**Point defects in crystals that contain nitrogen, calculated maximum gap near the Fermi level, maximum shift of a host atom and outward shift of the neighbours**

Listed: maximum gap near the Fermi level, maximum shift of a host atom and outward shift of the neighbours of 11 point defects in crystals that contain nitrogen. All values were calculated with PBEsol in VASP 6.6.1.

| crystal | crystal structure | defect | max. gap near the Fermi level (eV) | max. shift of a host atom (Å) | mean outward shift of neighbours (Å) |
|---|---|---|---|---|---|
| Y2ScInN4 | R3m | In-on-Y antisite (site 1 of 2), cell of 32 atoms | 1.08 | 0.030 | 0.02 |
| GaAl3N4 | Pm-3m | Ga-on-Al antisite, cell of 32 atoms | 1.74 | 0.036 | 0.03 |
| ScInN2 | R-3m | Sc-on-In antisite, cell of 28 atoms | 1.68 | 0.059 | −0.05 |
| Si2GeN4 | R3m | Ge-on-Si antisite (6-fold site), cell of 28 atoms | 2.40 | 0.066 | 0.06 |
| B2PN | R3m | B-on-N antisite, cell of 28 atoms | 0.31 | 0.077 | 0.06 |
| YScAlInN4 | P2/m | Y-on-Sc antisite, cell of 32 atoms | 1.38 | 0.078 | 0.07 |
| ScAl3N4 | Pm-3m | Sc-on-Al antisite, cell of 32 atoms | 1.33 | 0.089 | 0.08 |
| ScAlInN3 | P3m1 | Sc-on-Al antisite, −1.5% biaxial strain in the (0001) plane, cell of 24 atoms | 1.23 | 0.090 | 0.07 |
| YSc4GaN6 | P2/m | N vacancy (site 4 of 4), cell of 23 atoms | 0.44 | 0.164 | 0.07 |
| Si2Ge3SnN8 | Imm2 | Sn-on-Si antisite, cell of 28 atoms | 1.97 | 0.219 | 0.17 |
| AlIn2N3 | P3m1 | N vacancy (next to 3 Al and 1 In), cell of 23 atoms | 0.93 | 0.307 | 0.05 |

As a rule, the outward shift of the neighbours rises with the maximum shift of a host atom in this table. The N vacancy in AlIn2N3 and the Y-on-Sc antisite in YScAlInN4 run against this. The N vacancy in AlIn2N3 has the larger maximum shift of a host atom (0.307 Å against 0.078 Å), but its outward shift of the neighbours, 0.05 Å, is smaller than the 0.07 Å of the Y-on-Sc antisite in YScAlInN4. The tendency is also not followed by the N vacancy in YSc4GaN6 when compared with the Sc-on-Al antisite in ScAl3N4. Although a larger maximum shift of a host atom is recorded for the N vacancy in YSc4GaN6 (0.164 Å, against 0.089 Å for the Sc-on-Al antisite in ScAl3N4), its outward shift of the neighbours of 0.07 Å is smaller than that of the Sc-on-Al antisite in ScAl3N4, which is 0.08 Å. Maximum shift of a host atom: maximum for the N vacancy in AlIn2N3 (0.307 Å), minimum for the In-on-Y antisite in Y2ScInN4 (0.030 Å).